Below, the formation energy and mean nearest-neighbour distance are listed for 9 crystals that contain selenium. These values were obtained from calculations with PBEsol in VASP.

```
crystal	formation energy (eV/atom)	mean nearest-neighbour distance (Å)
Ag6SeC (P-6m2)	0.6686	2.44
Cu4TeSe5 (I4/m)	-0.0249	2.53
AgSbSe2 (R-3m)	-0.1857	2.81
Cu3AsSe3 (R3c)	-0.0671	2.41
Pb4TeSeS2 (Cmmm)	-0.4581	3.02
CdPd5Se (P4/mmm)	-0.2929	2.59
Bi3Se4Br (C2/m)	-0.4527	2.81
CsCuSe2 (Cmcm)	-0.5332	2.63
Cd2Hg6Se3S5 (P3m1)	-0.2739	2.57
```

- The formation energy ranges from -0.5332 eV/atom for CsCuSe2 to 0.6686 eV/atom for Ag6SeC.
- A tendency can be seen for the formation energy to be lower where the mean nearest-neighbour distance is larger.
- Against this tendency, AgSbSe2 has a larger mean nearest-neighbour distance than CdPd5Se (2.81 Å against 2.59 Å) and still a higher formation energy (-0.1857 eV/atom against -0.2929 eV/atom).